**Calculated mean nearest-neighbour distance and band gap for crystals that contain tin**

This table collects calculated mean nearest-neighbour distance and band gap for 8 crystals that contain tin. The method throughout is r2SCAN, and the program is VASP 6.6.1.

| crystal | mean nearest-neighbour distance (Å) | band gap (eV) |
|---|---|---|
| Ba2GeSnO6 (P4/mmm) | 2.1316 | 0.68 |
| Na2AgSn (F-43m) | 3.0607 | 0.00 |
| ZnSn3S4 (P3m1) | 2.5208 | 1.03 |
| Ba3SnO4 (Amm2) | 2.4276 | 1.99 |
| Sn2SeS (Pmm2) | 2.7973 | 0.00 |
| ScAgSn (half-Heusler) | 2.8084 | 0.00 |
| Zr2SiSnO8 (Imm2) | 1.9126 | 3.10 |
| Ba3Nb2SnO9 (P-3m1) | 2.2202 | 0.00 |

Of the crystals listed, 4 contain oxygen. Their mean band gap is 1.44 eV, while that of the others is 0.26 eV. Broadly, the mean nearest-neighbour distance moves against the band gap: a larger band gap mostly goes with a smaller mean nearest-neighbour distance. ZnSn3S4 and Ba3Nb2SnO9 show an exception. The band gap is larger for ZnSn3S4 (1.03 eV, against 0.00 eV for Ba3Nb2SnO9), yet the mean nearest-neighbour distance of ZnSn3S4 is larger: 2.5208 Å against 2.2202 Å.